Worked example: density, mean nearest-neighbour distance, formation energy and density of states near the Fermi level of crystals of four elements

The table below lists the density, mean nearest-neighbour distance, formation energy and density of states near the Fermi level of 12 crystals of four elements, all calculated with PBEsol in VASP 6.6.1.

<table>
<tr><th>crystal</th><th>density (g/cm³)</th><th>mean nearest-neighbour distance (Å)</th><th>formation energy (eV/atom)</th><th>DOS within 0.2 eV of the Fermi level (states/eV per atom)</th></tr>
<tr><td>CaSiBN (P4/nmm)</td><td>3.1</td><td>1.8505</td><td>-0.655</td><td>0.19</td></tr>
<tr><td>HfV2SiC4 (P3m1)</td><td>6.3</td><td>1.9416</td><td>0.003</td><td>0.66</td></tr>
<tr><td>Sr2FeCoO6 (Fm-3m)</td><td>5.9</td><td>2.0436</td><td>-1.976</td><td>0.42</td></tr>
<tr><td>Si4Ge2SnC3 (I-4m2)</td><td>4.5</td><td>2.0672</td><td>0.374</td><td>0.14</td></tr>
<tr><td>TaNbV2C4 (C2/m)</td><td>8.9</td><td>2.1254</td><td>-0.555</td><td>0.42</td></tr>
<tr><td>Ba2HfVO6 (P4/mmm)</td><td>7.6</td><td>2.1480</td><td>-3.139</td><td>0.25</td></tr>
<tr><td>Ba2TiMoO6 (P4/mmm)</td><td>6.7</td><td>2.1562</td><td>-2.880</td><td>0.26</td></tr>
<tr><td>Li2Fe2AsP (P4mm)</td><td>4.7</td><td>2.3585</td><td>-0.597</td><td>0.56</td></tr>
<tr><td>PrMnCoSi2 (I-4m2)</td><td>7.0</td><td>2.4287</td><td>-0.637</td><td>1.99</td></tr>
<tr><td>SrTaNiAs2 (I-4m2)</td><td>7.9</td><td>2.6518</td><td>-0.634</td><td>0.86</td></tr>
<tr><td>TiAlAgIr (F-43m)</td><td>10.4</td><td>2.6899</td><td>-0.515</td><td>0.85</td></tr>
<tr><td>LiGaInPt (F-43m)</td><td>10.2</td><td>2.7385</td><td>-0.547</td><td>0.23</td></tr>
</table>

No crystal in the table exceeds Si4Ge2SnC3 in formation energy (0.374 eV/atom), and none falls below Ba2HfVO6 (-3.139 eV/atom). We looked for a link between the formation energy and the density in this table and found none that is clear. If we take only the 3 crystals that contain oxygen, we find a mean formation energy of -2.665 eV/atom, compared with -0.418 eV/atom for all others.